## Crystals that contain gallium: calculated effective electron mass, volume per atom and formation energy

Below are effective electron mass, volume per atom and formation energy for 16 crystals that contain gallium. All numbers come from r2SCAN calculations run in the unnamed plane-wave code.

```
crystal	electron mass (mₑ)	volume per atom (Å³)	formation energy (eV/atom)
ScGaO3 (P6_3/mmc)	0.391	10.992	-2.97
YGaO3 (R3c)	0.468	11.192	-2.96
Sc2GaInO6 (R3)	0.436	11.434	-2.86
Ba3Ga2O6 (I4/mmm)	0.385	15.445	-2.54
SrTiGa2O6 (P4/mmm)	1.077	10.767	-2.12
GaCuW2O8 (P2)	1.760	10.687	-2.02
Sc4AlGaN6 (C2/m)	0.380	10.520	-1.68
GaAlN2 (P-6m2)	0.228	10.438	-0.92
AlGaAu2S4 (I-4)	0.144	20.980	-0.60
GaAg2BS4 (I-4)	0.217	18.776	-0.50
GaCdSbSe (R3m)	0.052	28.844	-0.48
Ga4In4As7P (Pm)	0.033	25.138	-0.40
AlGaIn4N6 (P3m1)	0.084	13.999	-0.36
Ga3SbAsP (Imm2)	0.065	23.774	-0.35
Al2Ga3Sb5 (R3m)	0.057	29.101	-0.25
Al2GaInSb4 (P-4m2)	0.131	30.653	-0.24
```

Of all entries, GaCuW2O8 has the largest effective electron mass (1.760 mₑ) and Ga4In4As7P the smallest (0.033 mₑ). In general, the effective electron mass falls as the formation energy rises, with a few departures. GaCuW2O8 and ScGaO3 go against this: GaCuW2O8 has the higher formation energy (−2.02 eV/atom against −2.97 eV/atom), yet its effective electron mass is larger, 1.760 mₑ against 0.391 mₑ.